Results for films that contain nitrogen: surface energy, mean nearest-neighbour distance, density of states near the Fermi level and work function

The table lists 6 films that contain nitrogen with their surface energy, mean nearest-neighbour distance, density of states near the Fermi level and work function. We calculated these values with PBEsol, using the unnamed plane-wave code.

| crystal | crystal structure | film | surface energy (J/m²) | mean nearest-neighbour distance (Å) | DOS within 0.2 eV of the Fermi level (states/eV per atom) | work function (eV) |
|---|---|---|---|---|---|---|
| ZrN(001) | rock salt | 20.5 Å | 1.610 | 2.2431 | 0.3 | 2.322 |
| V8N(100) | P4_2/mnm | 4.3 Å | 3.012 | 2.1399 | 1.6 | 4.648 |
| Nb2N(10-10) | P-31m | 18.2 Å | 3.023 | 2.1191 | 0.6 | 3.883 |
| ZrTi2NbN4(11-20) | R3m | 7.7 Å | 2.780 | 2.0484 | 0.5 | 3.188 |
| Ta2V3CN4(110) | I4/mmm | 6.3 Å | 1.424 | 2.0075 | 0.7 | 3.415 |
| HfVN2(11-20) | P-6m2 | 5.3 Å | 1.526 | 1.9945 | 0.5 | 2.893 |

V8N(100) has the largest work function in the table, at 4.648 eV. ZrN(001) has the smallest, at 2.322 eV. Crystals with a higher density of states near the Fermi level tend to have a larger work function. The trend is not strict. Ta2V3CN4(110) and Nb2N(10-10) run against this trend. Ta2V3CN4(110) has the higher density of states near the Fermi level (0.7 states/eV per atom against 0.6 states/eV per atom). Yet its work function is smaller (3.415 eV against 3.883 eV).